**Computed maximum atomic spin moment and substitution energy for a set of point defects in crystals that contain indium**

Listed below are 8 point defects in crystals that contain indium together with their maximum atomic spin moment and substitution energy. Each value comes from a calculation with PBEsol in VASP.

| crystal | crystal structure | defect | max. spin moment of an atom (μB) | substitution energy (eV) |
|---|---|---|---|---|
| In4SnS8 | R3m | P-doped, cell of 26 atoms | 0.28 | 2.2 |
| NaInF4 | R-3m | Cd-doped, cell of 24 atoms | 0.20 | 3.9 |
| InPd5As | P4/mmm | Co-doped, cell of 28 atoms | 1.24 | 1.6 |
| In2Ge2O7 | C2/m | Bi-doped, cell of 33 atoms | 0.19 | 3.7 |
| InBiS3 | – | Ge-doped, sheet, cell of 35 atoms | 0.21 | 1.2 |
| In2FeS4 | spinel | O-doped, cell of 28 atoms | 3.36 | -1.1 |
| GaInCu2O4 | P-3m1 | Hg-doped, cell of 32 atoms | 0.09 | 4.2 |
| PrInPt4 | F-43m | Pb-doped, cell of 24 atoms | 1.83 | 0.6 |

In most cases, a larger maximum atomic spin moment goes together with a lower substitution energy. Comparing P-doped In4SnS8 with Ge-doped InBiS3 shows an exception. The maximum atomic spin moment of P-doped In4SnS8 is larger (0.28 μB against 0.21 μB), while its substitution energy is higher (2.2 eV against 1.2 eV). The 3 crystals that contain sulfur have a mean substitution energy of 0.8 eV. For the others, the mean is 2.8 eV. For these defects, which are neutral, the energies are based on exchanging atoms with the pure elements.